The table covers 17 crystals that contain mercury. Its columns give the maximum zone-centre phonon frequency without LO shift, minimum optical phonon frequency and mean nearest-neighbour distance, as calculated with LDA in the unnamed plane-wave code. The mean atomic mass is not a calculated result. It follows from the chemical formula.

<table>
<tr><th>crystal</th><th>max. phonon at Γ, no LO shift (cm⁻¹)</th><th>mean atomic mass (u)</th><th>min. optical phonon at Γ (cm⁻¹)</th><th>mean nearest-neighbour distance (Å)</th></tr>
<tr><td>Na2MgHg (P6_3/mmc)</td><td>210</td><td>68</td><td>33</td><td>2.964</td></tr>
<tr><td>Al3Hg (P-6m2)</td><td>314</td><td>70</td><td>45</td><td>2.814</td></tr>
<tr><td>Ta2HgMo (Heusler)</td><td>189</td><td>165</td><td>117</td><td>2.808</td></tr>
<tr><td>HgPbS2 (R-3m)</td><td>242</td><td>118</td><td>60</td><td>2.770</td></tr>
<tr><td>ZnHg (P4/mmm)</td><td>107</td><td>133</td><td>64</td><td>2.765</td></tr>
<tr><td>ZnHg2Te3 (Imm2)</td><td>182</td><td>142</td><td>25</td><td>2.661</td></tr>
<tr><td>Hg3TeS2 (I4/mmm)</td><td>242</td><td>132</td><td>27</td><td>2.645</td></tr>
<tr><td>Hg2AsI (R3m)</td><td>198</td><td>151</td><td>18</td><td>2.639</td></tr>
<tr><td>NiCu2Hg (P4/mmm)</td><td>233</td><td>97</td><td>107</td><td>2.597</td></tr>
<tr><td>Hg8Te2Se3S3 (P3m1)</td><td>267</td><td>137</td><td>11</td><td>2.585</td></tr>
<tr><td>Hg6TeSe3S2 (P3m1)</td><td>260</td><td>136</td><td>15</td><td>2.584</td></tr>
<tr><td>Cd2HgSeS2 (Cm)</td><td>295</td><td>95</td><td>32</td><td>2.513</td></tr>
<tr><td>Hg4ICl7 (Pm)</td><td>301</td><td>98</td><td>−76</td><td>2.509</td></tr>
<tr><td>Mg2HgSeS2 (Cm)</td><td>360</td><td>65</td><td>42</td><td>2.453</td></tr>
<tr><td>Cs2HgF4 (I4/mmm)</td><td>379</td><td>77</td><td>45</td><td>2.397</td></tr>
<tr><td>Zn2HgSeS2 (Cm)</td><td>335</td><td>79</td><td>41</td><td>2.345</td></tr>
<tr><td>Ba2CuHgO4 (P4/mmm)</td><td>630</td><td>75</td><td>62</td><td>2.112</td></tr>
</table>

Among these crystals, the minimum optical phonon frequency is highest for Ta2HgMo and lowest for Hg4ICl7. The values are 117 cm⁻¹ and −76 cm⁻¹. These crystals show no clear trend in the mean atomic mass with the minimum optical phonon frequency. The table lists imaginary phonon frequencies as negative numbers. A structure with such a frequency is not stable in the form shown.